### Distance to the site's neighbours and maximum gap near the Fermi level of aluminium-doped crystals

For 9 aluminium-doped crystals, the table gives the distance to the site's neighbours and maximum gap near the Fermi level, as calculated with r2SCAN+D3(BJ) in VASP.

```
crystal	crystal structure	defect	mean distance to neighbours (Å)	max. gap near the Fermi level (eV)
SnC7	P-43m	Al-doped, cell of 32 atoms	1.817	1.7
Ga3InSe4	P3m1	Al-doped, cell of 32 atoms	2.434	1.2
Ga3InSe3S	P3m1	Al-doped, cell of 32 atoms	2.417	1.2
Sn2SeS3	P3m1	Al-doped, cell of 24 atoms	2.467	0.9
Zr2Sn2SeS7	P3m1	Al-doped, cell of 36 atoms	2.450	0.8
SiH	P-3m1	Al-doped, cell of 36 atoms	1.586	2.0
ZrSnS4	P3m1	Al-doped, cell of 24 atoms	2.456	0.9
MgZnCl4	P-4m2	Al-doped, cell of 24 atoms	2.401	3.8
SnSe2	CdI2 type	Al-doped, cell of 27 atoms	2.596	0.7
```

Al-doped MgZnCl4 has the largest maximum gap near the Fermi level in the table, 3.8 eV, and Al-doped SnSe2 the smallest, 0.7 eV. In most cases, the crystal with the larger maximum gap near the Fermi level has the smaller distance to the site's neighbours. Counterexample: Al-doped Sn2SeS3 and Al-doped Zr2Sn2SeS7. Maximum gap near the Fermi level: 0.9 eV and 0.8 eV. Distance to the site's neighbours: 2.467 Å and 2.450 Å. So Al-doped Sn2SeS3 has the larger maximum gap near the Fermi level and yet the larger distance to the site's neighbours.